### Results for crystals of space group P3m1: maximum zone-centre phonon frequency without LO shift, band gap and volume per atom

This memo covers 11 crystals of space group P3m1. For each one the table gives maximum zone-centre phonon frequency without LO shift, band gap and volume per atom, as calculated with LDA in the unnamed plane-wave code. One thing to remember: calculated with LDA, band gaps are usually smaller than measured. Expect the LDA densities to run slightly high, since volumes from LDA are usually slightly smaller than measured.

| crystal | max. phonon at Γ, no LO shift (cm⁻¹) | band gap (eV) | volume per atom (Å³) |
|---|---|---|---|
| AlAgO2 | 909.79 | 0.000 | 11.8 |
| In3AsP2 | 328.00 | 0.162 | 25.6 |
| GaInN2 | 701.12 | 0.352 | 13.0 |
| Si2Ge3Sn | 393.53 | 0.000 | 23.0 |
| Ge3Sn | 273.99 | 0.000 | 25.0 |
| ScIn3N4 | 632.05 | 0.676 | 14.7 |
| InAgO2 | 534.27 | 0.000 | 15.4 |
| GeSn2C | 532.19 | 0.000 | 21.1 |
| Zn8Te2Se3S3 | 336.99 | 0.272 | 21.7 |
| ScAgO2 | 714.85 | 0.572 | 14.3 |
| GaInP2 | 372.34 | 0.628 | 22.1 |

We could not find any clear link between volume per atom and band gap in these results. Zn8Te2Se3S3 and GaInP2 have nearly the same volume per atom (21.7 Å³ and 22.1 Å³), but their values for band gap differ clearly: 0.272 eV against 0.628 eV. The 3 crystals that contain germanium have a mean band gap of 0.000 eV, against 0.333 eV for the rest.